Take 9 films with (100) faces that contain chlorine. Their minimum direct gap and electron affinity were worked out with PBEsol in VASP 6.6.1, and that is what the table shows.

```
crystal             crystal structure                               film  minimum direct gap (eV)  electron affinity (eV)
BaHCl(100)                          –             9 Å, Ba at the surface                      3.5                   1.304
Cs5Br4Cl(100)                    I4/m                             16.9 Å                      4.1                   1.389
K2Na3Cl5(100)                  I4/mmm                              6.3 Å                      4.1                   1.757
Mg3H2Cl4(100)                       –             7 Å, Cl at the surface                      4.4                   2.964
Mg3H2I2Cl2(100)                     –              7 Å, I at the surface                      2.5                   3.184
Al2Ga2AsP2Cl3(100)                  –            10 Å, As at the surface                      1.5                   4.054
Al2Ga2P2NCl3(100)                   –             10 Å, N at the surface                      2.1                   4.381
Ga2AsCl(100)                   Pmn2_1                              6.0 Å                      1.1                   4.733
Si3SnCl(100)                        –  13 Å, H-capped, Cl at the surface                      0.7                   5.119
```

Si3SnCl(100) comes out with the largest electron affinity in the table, 5.119 eV, while BaHCl(100) has the smallest, 1.304 eV. If you sort by electron affinity, the minimum direct gaps tend to drop as you go, so a larger electron affinity mostly goes with a smaller minimum direct gap. An exception is Mg3H2Cl4(100): its electron affinity is larger than that of BaHCl(100) (2.964 eV against 1.304 eV), yet its minimum direct gap is larger (4.4 eV against 3.5 eV). Of the crystals here, 3 contain gallium. Their mean electron affinity is 4.389 eV, against 2.619 eV for the others.